## Calculated Young's modulus and transverse speed of sound of crystals of two elements

Below are the Young's modulus and transverse speed of sound of 14 crystals of two elements. All values come from calculations with PET-OMat-S in UPET.

| crystal | structure | Young's modulus (GPa) | transverse speed of sound (km/s) |
|---|---|---|---|
| BeS | zinc blende | 158.07 | 5.257 |
| MgPd3 | Cu3Au type | 84.34 | 1.823 |
| Fe3Ni | Cu3Au type | 167.51 | 2.742 |
| NiPd | C2/m | 154.40 | 2.339 |
| Ru3Sn2 | R-3m | 71.06 | 1.581 |
| Ni3Pt | Cu3Au type | 233.52 | 2.645 |
| AgPt | R-3m | 149.40 | 1.904 |
| Co2Ni | Cm | 243.05 | 3.253 |
| Au2As3 | C2/m | 48.74 | 1.415 |
| NbMo | P4/mmm | 162.28 | 2.531 |
| NbRu2 | cubic Laves | 225.70 | 2.836 |
| LaCu2 | P6/mmm | 40.87 | 1.433 |
| Ta2Mo3 | R-3m | 235.55 | 2.615 |
| Fe2N3 | P-3m1 | 271.47 | 3.978 |

The highest Young's modulus belongs to Fe2N3, at 271.47 GPa. The lowest Young's modulus belongs to LaCu2, at 40.87 GPa. On the whole, the Young's modulus and the transverse speed of sound rise together: where the Young's modulus is higher, the transverse speed of sound is mostly higher too. The trend does not hold for Ta2Mo3 and BeS. Although Ta2Mo3 has the higher Young's modulus, 235.55 GPa compared with 158.07 GPa, its transverse speed of sound of 2.615 km/s is lower than that of BeS, 5.257 km/s.